## Crystals that contain scandium, effective hole mass, effective electron mass and minimum direct gap

Below are 8 crystals that contain scandium with their effective hole mass, effective electron mass and minimum direct gap. I computed every value in GPAW 26.7.0 at the r2SCAN level. The geometries were relaxed with PBEsol in a separate step before I ran these calculations.

```
crystal,hole mass (mₑ),electron mass (mₑ),minimum direct gap (eV)
ScNiSb (half-Heusler),0.319,0.80,1.42
Sc5AlN6 (Cm),0.383,0.46,2.00
Sc2GaBN4 (Pm),1.085,0.83,2.26
Sc2GaN3 (P-3m1),0.684,0.41,2.45
ScAgO2 (I4_1/amd),1.269,0.38,2.50
ScInN2 (I-42d),1.663,0.46,2.75
ScGaN2 (R3m),0.824,0.23,2.83
LaScO3 (P3m1),2.019,1.02,4.25
```

Of all the crystals here, LaScO3 has the largest minimum direct gap (4.25 eV) and ScNiSb the smallest minimum direct gap (1.42 eV). Most crystals with a larger effective hole mass also come out with a larger minimum direct gap. Against this tendency, the minimum direct gap of ScAgO2 (2.50 eV) is smaller than that of ScGaN2 (2.83 eV), although ScAgO2 has a larger effective hole mass (1.269 mₑ against 0.824 mₑ).